A table of formation energy and density of states near the Fermi level for crystals of space group R3m

We report the formation energy and density of states near the Fermi level of 7 crystals of space group R3m, calculated at the LDA level with VASP. The mean atomic mass is not a calculated result but follows from the formula.

| crystal | formation energy (eV/atom) | mean atomic mass (u) | DOS within 0.2 eV of the Fermi level (states/eV per atom) |
|---|---|---|---|
| ZrNbSiN | -1.088 | 56.6 | 0.379 |
| ZrVSiN | -1.055 | 46.1 | 0.624 |
| ZrTaSiN | -1.019 | 78.6 | 0.405 |
| SiSnPb3 | 0.335 | 153.7 | 0.196 |
| TiTaC2 | -0.109 | 63.2 | 0.356 |
| BeGeBi2 | 0.279 | 124.9 | 0.162 |
| Ti2Nb2VN5 | -1.728 | 40.3 | 0.475 |

With 0.624 states/eV per atom, the density of states near the Fermi level of ZrVSiN is the highest in the set. At the other end, BeGeBi2 has 0.162 states/eV per atom. Crystals with a higher density of states near the Fermi level tend to have a lower mean atomic mass. For ZrVSiN and Ti2Nb2VN5, the trend is reversed: 0.624 states/eV per atom against 0.475 states/eV per atom in density of states near the Fermi level, but 46.1 u against 40.3 u in mean atomic mass, so the mean atomic mass of ZrVSiN is higher.